### Calculated density of states near the Fermi level, density and volume per atom of crystals that contain germanium

Using VASP 6.6.1 and optB88-vdW, we obtained the density of states near the Fermi level, density and volume per atom of 8 crystals that contain germanium, listed in the table that follows.

```json
[
  {"crystal": "Ti2Ge (P-62m)", "DOS within 0.2 eV of the Fermi level (states/eV per atom)": 0.656, "density (g/cm³)": 5.7, "volume per atom (Å³)": 16.428},
  {"crystal": "NbGe2 (P6_222)", "DOS within 0.2 eV of the Fermi level (states/eV per atom)": 0.426, "density (g/cm³)": 8.0, "volume per atom (Å³)": 16.521},
  {"crystal": "Hf2Ge (I4/mcm)", "DOS within 0.2 eV of the Fermi level (states/eV per atom)": 0.398, "density (g/cm³)": 12.2, "volume per atom (Å³)": 19.428},
  {"crystal": "Ni2Ge (P-62m)", "DOS within 0.2 eV of the Fermi level (states/eV per atom)": 0.335, "density (g/cm³)": 8.6, "volume per atom (Å³)": 12.286},
  {"crystal": "Pd2PtIrGe4 (Pm)", "DOS within 0.2 eV of the Fermi level (states/eV per atom)": 0.324, "density (g/cm³)": 11.1, "volume per atom (Å³)": 16.676},
  {"crystal": "TiGe (P6_3/mmc)", "DOS within 0.2 eV of the Fermi level (states/eV per atom)": 0.318, "density (g/cm³)": 4.7, "volume per atom (Å³)": 21.502},
  {"crystal": "Cu2Ge (P-62m)", "DOS within 0.2 eV of the Fermi level (states/eV per atom)": 0.301, "density (g/cm³)": 7.9, "volume per atom (Å³)": 13.906},
  {"crystal": "PdPtGe2 (Pmc2_1)", "DOS within 0.2 eV of the Fermi level (states/eV per atom)": 0.279, "density (g/cm³)": 10.9, "volume per atom (Å³)": 17.003}
]
```

Of all the entries, Hf2Ge reaches the highest density (12.2 g/cm³), while TiGe has the lowest density (4.7 g/cm³). Comparing the density with the volume per atom, no clear trend emerges across these crystals. Throughout, the density is calculated as the mean atomic mass over the volume per atom. For masses in u and volumes in Å³, a factor of 1.6605 converts this to g/cm³.